The table below lists 9 crystals of three elements with their effective electron mass, effective hole mass and band gap, all of them calculated with revPBE+D3(BJ) in SIESTA 5.4.2. The crystal structures were relaxed beforehand with PBEsol, and these calculations start from those structures.

| crystal | electron mass (mₑ) | hole mass (mₑ) | band gap (eV) |
|---|---|---|---|
| Al4Sb3As (P-43m) | 0.178 | 0.2 | 0.9 |
| Al4SbAs3 (P-43m) | 0.174 | 0.2 | 0.8 |
| InAlN2 (R3m) | 0.148 | 0.4 | 1.0 |
| Si3PbC4 (Amm2) | 0.300 | 0.4 | 0.6 |
| Mg4ZnO5 (I4/mmm) | 0.346 | 0.9 | 3.0 |
| Si3CO8 (Cmmm) | 0.528 | 1.4 | 2.1 |
| Ge3CO8 (Cmmm) | 0.238 | 1.5 | 0.7 |
| SiGeO4 (P2_1) | 0.645 | 2.8 | 4.3 |
| MgGeO3 (C2/m) | 0.358 | 3.0 | 2.9 |

Of the crystals here, 3 contain germanium. Their mean effective hole mass is 2.4 mₑ, against 0.6 mₑ for the others. The effective hole mass and the effective electron mass go the same way on the whole, in that the larger the one, the larger the other, as a rule rather than without fail. An exception is InAlN2: its effective hole mass is larger than that of Al4Sb3As (0.4 mₑ against 0.2 mₑ), yet its effective electron mass is smaller (0.148 mₑ against 0.178 mₑ).